The table lists the mean nearest-neighbour distance and surface energy of 6 films with (11-20) faces that contain platinum, calculated with MEAM in LAMMPS 22 Jul 2025.

| crystal | crystal structure | film | mean nearest-neighbour distance (Å) | surface energy (J/m²) |
|---|---|---|---|---|
| Pt(11-20) | hcp | 9.7 Å | 2.6298 | 2.043 |
| FePt(11-20) | R-3m | 8.1 Å | 2.5788 | 2.621 |
| CoPt(11-20) | R-3m | 5.3 Å | 2.5760 | 2.309 |
| CuPt(11-20) | R-3m | 8.2 Å | 2.5530 | 1.957 |
| NiPt(11-20) | WC type | 9.5 Å | 2.5216 | 2.027 |
| Cu2Pt(11-20) | P-3m1 | 5.4 Å | 2.4780 | 1.732 |

Crystals with a higher surface energy mostly have a larger mean nearest-neighbour distance as well. The tendency fails for FePt(11-20) and Pt(11-20). Although FePt(11-20) has the higher surface energy, 2.621 J/m² against 2.043 J/m², its mean nearest-neighbour distance of 2.5788 Å is smaller than the 2.6298 Å of Pt(11-20). The highest surface energy belongs to FePt(11-20) (2.621 J/m²). The lowest belongs to Cu2Pt(11-20) (1.732 J/m²).